Each of the 10 crystals of space group C2/m that contain oxygen below is given with its density, band gap, volume per atom and formation energy. These were calculated with PBE in the unnamed plane-wave code.

```
crystal	density (g/cm³)	band gap (eV)	volume per atom (Å³)	formation energy (eV/atom)
Al2O3	3.51	4.5	9.66	-2.973
Sr4TaAlO8	5.82	3.1	14.00	-2.958
AlInO3	5.17	2.3	12.20	-2.238
Zr2N2O	6.11	1.8	12.31	-2.059
Hf5N5O2	11.65	0.0	11.81	-2.026
NaLiCO3	2.16	4.2	11.53	-1.738
Zn6CdO7	6.86	0.4	10.66	-1.209
MnRu3O8	6.50	0.0	10.35	-1.178
Zn6HgO7	7.47	0.0	11.19	-1.070
InCuO	5.93	0.0	18.15	-0.433
```

At -0.433 eV/atom, the formation energy of InCuO is the highest here. The formation energy of Al2O3, -2.973 eV/atom, is the lowest. Most pairs of crystals follow one pattern. The one with the higher formation energy has the smaller band gap. An exception is NaLiCO3. It has a higher formation energy than AlInO3 (-1.738 eV/atom and -2.238 eV/atom), yet a larger band gap (4.2 eV and 2.3 eV). Densities from PBE are usually slightly too low. This is because its volumes are slightly larger than measured.